# Calculated density, volume per atom, minimum direct gap and effective electron mass of crystals of space group I-4m2

The density, volume per atom, minimum direct gap and effective electron mass of 10 crystals of space group I-4m2 were calculated with PBEsol by means of GPAW. The values are reported in the table below.

| crystal | density (g/cm³) | volume per atom (Å³) | minimum direct gap (eV) | electron mass (mₑ) |
|---|---|---|---|---|
| SiO2 | 1.55 | 21.4 | 5.79 | 0.634 |
| ZrHfC2O8 | 6.32 | 9.2 | 4.62 | 1.681 |
| ZrHf2SiO8 | 6.96 | 12.0 | 4.23 | 0.574 |
| RbInH4 | 3.14 | 18.0 | 3.18 | 0.389 |
| HfTiSi2O8 | 5.49 | 10.3 | 2.80 | 3.180 |
| LaV2InO8 | 4.92 | 13.6 | 2.38 | 1.591 |
| RbScH4 | 2.38 | 15.6 | 2.12 | 0.781 |
| MgZn2SeS2 | 3.87 | 21.3 | 1.94 | 0.167 |
| Al2InAs2P | 4.09 | 23.6 | 1.18 | 0.106 |
| Al2InAs3 | 4.44 | 24.5 | 0.99 | 0.070 |

A tendency is seen for the volume per atom to decrease as the effective electron mass increases: crystals with a larger effective electron mass mostly show a smaller volume per atom. Comparison of SiO2 with RbInH4 shows a departure from this pattern. The effective electron mass of SiO2 is larger (0.634 mₑ compared with 0.389 mₑ), whereas its volume per atom is larger (21.4 Å³ compared with 18.0 Å³).